**Table of mean nearest-neighbour distance and density of states near the Fermi level for crystals that contain nitrogen**

This table reports calculated mean nearest-neighbour distance and density of states near the Fermi level for 7 crystals that contain nitrogen. The calculations were made with HSEsol+SOC in the unnamed code. I obtained the mean atomic mass from the formula, not from the calculations.

| crystal | mean atomic mass (u) | mean nearest-neighbour distance (Å) | DOS within 0.2 eV of the Fermi level (states/eV per atom) |
|---|---|---|---|
| TiMoCN (P4mm) | 42.5 | 2.0996 | 0.39 |
| TiNbCN (P4mm) | 41.7 | 2.1325 | 0.33 |
| TaMoN2 (Pmma) | 76.2 | 2.1585 | 0.33 |
| TiVCN (P4mm) | 31.2 | 2.0257 | 0.33 |
| ZrTaN2 (Pmma) | 75.0 | 2.2195 | 0.28 |
| HfTiCN (P4mm) | 63.1 | 2.1676 | 0.18 |
| TaNbN2 (Pmma) | 75.5 | 2.1831 | 0.12 |

Where one crystal has a higher density of states near the Fermi level than another, its mean nearest-neighbour distance is in most cases smaller. TiMoCN does not fit this tendency: its density of states near the Fermi level is higher than that of TiVCN (0.39 states/eV per atom against 0.33 states/eV per atom), yet its mean nearest-neighbour distance is larger (2.0996 Å against 2.0257 Å).